### Density of states near the Fermi level and mean nearest-neighbour distance across crystals of three elements

For 7 crystals of three elements, density of states near the Fermi level and mean nearest-neighbour distance were calculated with PBEsol, using the unnamed code. The results are tabulated below. Atomic masses were taken from the formulas. They are not calculation output.

| crystal | structure | DOS within 0.2 eV of the Fermi level (states/eV per atom) | mean nearest-neighbour distance (Å) | mean atomic mass (u) |
|---|---|---|---|---|
| Ga2Ni2N | P4/mmm | 0.5 | 2.09 | 54.2 |
| HfNbB2 | Pmn2_1 | 0.3 | 2.14 | 73.3 |
| In4NiCu | P4/mmm | 0.4 | 2.66 | 96.9 |
| Hf2TiSe6 | Immm | 0.5 | 2.69 | 97.6 |
| ZrTaSi | Ima2 | 0.5 | 2.65 | 100.1 |
| Zr2TaGe2 | P4/mbm | 0.4 | 2.64 | 101.7 |
| Lu3ZrTe4 | Pm-3m | 0.8 | 2.96 | 140.8 |

Mean nearest-neighbour distance is largest for Lu3ZrTe4, at 2.96 Å, and smallest for Ga2Ni2N, at 2.09 Å. The table shows a tendency for mean atomic mass to follow mean nearest-neighbour distance. Crystals with a larger mean nearest-neighbour distance mostly have a higher mean atomic mass. The tendency does not hold for In4NiCu and Zr2TaGe2. Despite a larger mean nearest-neighbour distance (2.66 Å against 2.64 Å), In4NiCu has a lower mean atomic mass, 96.9 u against 101.7 u.